Mean nearest-neighbour distance and minimum direct gap of films that contain aluminium

I ran r2SCAN calculations in VASP 6.6.1 for 7 films that contain aluminium, and the table gives the resulting mean nearest-neighbour distance and minimum direct gap.

| crystal | crystal structure | film | mean nearest-neighbour distance (Å) | minimum direct gap (eV) |
|---|---|---|---|---|
| ScAlO3(11-20) | R3c | 7.6 Å | 1.893 | 4.27 |
| Al2BAsP2(100) | Imm2 | 9.2 Å | 2.115 | 1.33 |
| Al2In2BP5(010) | Cm | 7.7 Å | 2.221 | 1.59 |
| Al4SbAsP2(11-20) | R3m | 4.1 Å | 2.345 | 2.29 |
| GaAlAs2(11-20) | R3m | 10.1 Å | 2.437 | 1.46 |
| AlInAs2(100) | Pmn2_1 | 6.2 Å | 2.486 | 0.91 |
| Al2InSb3(100) | I-4m2 | 6.7 Å | 2.708 | 0.79 |

The smallest minimum direct gap belonged to Al2InSb3(100) (0.79 eV) and the largest minimum direct gap to ScAlO3(11-20) (4.27 eV). Crystals with a larger mean nearest-neighbour distance mostly had a smaller minimum direct gap. One exception was Al4SbAsP2(11-20): its mean nearest-neighbour distance was larger than that of Al2BAsP2(100) (2.345 Å against 2.115 Å), yet its minimum direct gap was larger (2.29 eV against 1.33 eV). Taking only the 3 crystals that contain indium, I got a mean minimum direct gap of 1.10 eV. The others gave a mean of 2.34 eV.